## Computed mean nearest-neighbour distance and surface energy for films that contain magnesium

The table below lists the mean nearest-neighbour distance and surface energy of 9 films that contain magnesium, calculated with SevenNet-0 in SevenNet.

| crystal | crystal structure | film | mean nearest-neighbour distance (Å) | surface energy (J/m²) |
|---|---|---|---|---|
| MgF2(100) | rutile | 4.7 Å | 1.9348 | 0.7 |
| Mg2Cd(001) | Cmcm | 10.1 Å | 3.0516 | 0.5 |
| MgCdTeS(11-20) | P3m1 | 4.3 Å | 2.5031 | 0.2 |
| Mg2SeS(010) | Pmmn | 21.3 Å | 2.6256 | 0.3 |
| MgCd2C3N6(010) | C2/m | 15.5 Å | 1.4983 | 0.4 |
| YMgTl(10-10) | P-62m | 6.5 Å | 3.0092 | 0.8 |
| Mg2CuAgAs2(001) | P-4m2 | 6.6 Å | 2.8177 | 0.4 |
| CaMg2(10-10) | P6_3/mmc | 5.4 Å | 3.2050 | 0.4 |
| MgSiN2(11-20) | P3m1 | 6.2 Å | 1.7704 | 1.0 |

There is no clear tendency between surface energy and mean nearest-neighbour distance among these crystals. The 3 crystals that contain cadmium have a mean surface energy of 0.4 J/m², the others one of 0.6 J/m².